The table below gives the density and mean nearest-neighbour distance of 14 crystals of space group C2/c, calculated with r2SCAN in the unnamed code. One column is not a result of the calculations at all: the mean atomic mass is given by the formula.

| crystal | density (g/cm³) | mean nearest-neighbour distance (Å) | mean atomic mass (u) |
|---|---|---|---|
| SrCa2 | 1.961 | 4.02 | 55.9 |
| TiO2 | 2.742 | 1.81 | 26.6 |
| NaMgBO3 | 2.968 | 1.68 | 17.7 |
| SiC | 3.226 | 1.78 | 20.0 |
| Ca2VN3 | 3.430 | 1.99 | 28.9 |
| YScSi2O7 | 3.709 | 1.72 | 27.5 |
| NaLiNb2O6 | 3.943 | 1.96 | 31.2 |
| ScSbS2 | 4.022 | 2.58 | 57.7 |
| BaN2 | 4.955 | 1.69 | 55.1 |
| SiSn | 4.960 | 2.49 | 73.4 |
| ScBiS2 | 5.335 | 2.61 | 79.5 |
| Sc2InN3 | 5.785 | 2.24 | 41.1 |
| SrCuPbO3 | 7.625 | 2.14 | 67.7 |
| LaBiO4 | 7.670 | 2.12 | 68.6 |

A higher mean atomic mass usually goes with a higher density in this table. This is a tendency, and it has exceptions. SrCa2 and YScSi2O7 run against this: SrCa2 has the higher mean atomic mass (55.9 u against 27.5 u), yet its density is lower (1.961 g/cm³ against 3.709 g/cm³).

Although the atoms of SrCa2 are heavier than those of YScSi2O7, SrCa2 is the less dense of the two. This comes from the volume per atom: 47.355 Å³ for SrCa2 against 12.292 Å³ for YScSi2O7. Since density is mass per volume, the larger volume outweighs the larger mass. Of all the crystals listed, LaBiO4 has the highest density (7.670 g/cm³) and SrCa2 the lowest (1.961 g/cm³). Take SrCa2 and BaN2. Their mean atomic masses are close, 55.9 u and 55.1 u, while their densities are clearly apart, 1.961 g/cm³ and 4.955 g/cm³.